# Mean nearest-neighbour distance and density in crystals that contain indium, calculated values

The table holds 9 crystals that contain indium. It lists their mean nearest-neighbour distance and density. UPET 0.3.1 was used to compute these with PET-OMAD-S. Unlike the other values, the mean atomic mass is not computed. It comes from the formula alone.

```
crystal            mean atomic mass (u)  mean nearest-neighbour distance (Å)  density (g/cm³)
In2BiSb (P-4m2)                   140.1                                2.852            6.423
Ga3In4Sb7 (R3m)                   108.6                                2.717            5.638
In5Sb2AsP2 (Cm)                    95.4                                2.614            5.404
AlIn4SbAs4 (I-4)                   90.8                                2.572            5.355
Al5InSb6 (Pm)                      81.7                                2.672            4.530
GaIn4As2P3 (Cm)                    77.2                                2.500            5.055
Ga3In3AsP5 (Cm)                    65.3                                2.415            4.700
Sc4Al3InN8 (P2/m)                  30.5                                2.130            4.882
Al5InN6 (P3m1)                     27.8                                1.909            4.103
```

Crystals with a higher mean atomic mass mostly have a higher density as well. This is a tendency, not a strict rule. Al5InSb6 and Sc4Al3InN8 go against this tendency. Al5InSb6 has the higher mean atomic mass, 81.7 u against 30.5 u. Yet its density is lower, 4.530 g/cm³ against 4.882 g/cm³. Why is Al5InSb6 less dense than Sc4Al3InN8 despite its heavier atoms? The answer is the volume per atom. It is 29.95 Å³ for Al5InSb6 and 10.37 Å³ for Sc4Al3InN8. Density is the mean atomic mass over this volume. The volume difference is the whole reason.